Crystals of space group P-3m1 that contain tellurium and their density, lattice parameter a and density of states near the Fermi level

Here we compare 8 crystals of space group P-3m1 that contain tellurium. For each, the table gives the density, lattice parameter a and density of states near the Fermi level. These were calculated with LDA, using VASP 6.6.1.

\begin{tabular}{lrrr}
\hline
crystal & density (g/cm³) & a (Å) & DOS within 0.2 eV of the Fermi level (states/eV per atom) \\
\hline
W2Te & 15.546 & 3.113 & 0.859 \\
Ta2Te & 14.046 & 3.241 & 0.829 \\
Nb2Te & 8.982 & 3.276 & 0.990 \\
Ge2P2Te & 5.051 & 3.577 & 0.417 \\
ZrTiTe4 & 6.888 & 3.757 & 0.417 \\
LiTiTe2 & 5.963 & 3.816 & 0.659 \\
Mn2ZnTe3 & 7.387 & 3.847 & 0.698 \\
Ge2SnTe2Se & 6.503 & 4.153 & 0.033 \\
\hline
\end{tabular}

Look at the density of states near the Fermi level and the lattice parameter a side by side. Where the density of states near the Fermi level is higher, the lattice parameter a is mostly smaller. One exception is Mn2ZnTe3 against Ge2P2Te. Mn2ZnTe3 has the higher density of states near the Fermi level (0.698 states/eV per atom against 0.417 states/eV per atom). Yet its lattice parameter a is larger: 3.847 Å against 3.577 Å. The lattice parameter a is largest for Ge2SnTe2Se (4.153 Å). It is smallest for W2Te (3.113 Å).